**Data set of crystals of space group P3m1 that contain phosphorus: mean nearest-neighbour distance, elastic constant C11 and estimated Vickers hardness**

The mean nearest-neighbour distance, elastic constant C11 and estimated Vickers hardness listed here for 10 crystals of space group P3m1 that contain phosphorus are calculated values. We obtained them with MACE-MPA-0 in MACE 0.3.16.

\begin{tabular}{lrrr}
\hline
crystal & mean nearest-neighbour distance (Å) & C11 (GPa) & estimated Vickers hardness (GPa) \\
\hline
Ga3SbP2 & 2.419 & 105 & 4.86 \\
AlIn2As2P & 2.535 & 106 & 3.90 \\
Al2Ga4As5P & 2.457 & 125 & 5.35 \\
Al2GaB3P6 & 2.104 & 128 & 6.26 \\
Al2Ga3InP6 & 2.395 & 142 & 6.05 \\
Ga2BP3 & 2.180 & 147 & 6.49 \\
GaB2P3 & 2.056 & 161 & 6.98 \\
GaB2As2P & 2.074 & 167 & 7.56 \\
AlGa2PN2 & 2.019 & 175 & 8.54 \\
GaBPN & 1.801 & 197 & 9.02 \\
\hline
\end{tabular}

Of the crystals listed, AlIn2As2P has the largest mean nearest-neighbour distance (2.535 Å) and GaBPN the smallest (1.801 Å). As a rule, the mean nearest-neighbour distance is smaller where the estimated Vickers hardness is higher. This is a tendency, not a strict law. Compare Al2Ga4As5P with Ga3SbP2. Although Al2Ga4As5P has the higher estimated Vickers hardness (5.35 GPa, against 4.86 GPa), its mean nearest-neighbour distance of 2.457 Å is larger than the 2.419 Å of Ga3SbP2.

Not every crystal here is known to be makeable. These calculations cannot show that, and some of the entries exist only on paper.